Computed bulk modulus and volume per atom of crystals that contain magnesium

For 14 crystals that contain magnesium, the bulk modulus and volume per atom given here were obtained from calculations with MACE-MPA-0, performed in MACE 0.3.16. Of the quantities listed, the mean atomic mass alone is taken from the formula and not from the calculations.

```
crystal,structure,mean atomic mass (u),bulk modulus (GPa),volume per atom (Å³)
Mg2Zn3CdTe6,P3m1,93.6,39.82,32.58
SrCa3Mg8,P3m1,33.5,28.69,29.12
MgCr4Te8,R-3m,96.4,32.19,27.49
Mg2Zn2CdSe5,R3m,68.7,47.81,26.38
MgSiAs2,I-42d,50.6,68.61,24.04
Mg3Sn,P6_3/mmc,47.9,42.17,22.77
Mg5ZnS6,P4/mmm,31.6,71.59,17.56
Ca2MgZn2O5,R3m,31.5,89.84,14.68
MgCu5O6,Cm,36.5,127.21,11.72
Mg2SiGeN4,Pc,25.7,155.71,11.52
Mg2Zn2SiSnO8,Imm2,32.4,155.09,10.99
Mg5HgO6,P4/mmm,34.8,118.67,10.87
MgZrB2O6,R-3,23.3,131.01,10.30
CaMg2Ni3H9,P-3m1,18.3,94.05,7.93
```

The table shows a tendency for the volume per atom to decrease as the bulk modulus increases, such that crystals with a higher bulk modulus mostly have a smaller volume per atom. A counterexample is provided by Mg2SiGeN4 and CaMg2Ni3H9. With a bulk modulus of 155.71 GPa, Mg2SiGeN4 exceeds the 94.05 GPa of CaMg2Ni3H9 in this respect, yet its volume per atom is larger: 11.52 Å³, as opposed to 7.93 Å³ for CaMg2Ni3H9. The bulk modulus ranges from 28.69 GPa for SrCa3Mg8 to 155.71 GPa for Mg2SiGeN4.

Computations of this nature leave open whether every one of these crystals can be produced, and a number of them remain theoretical.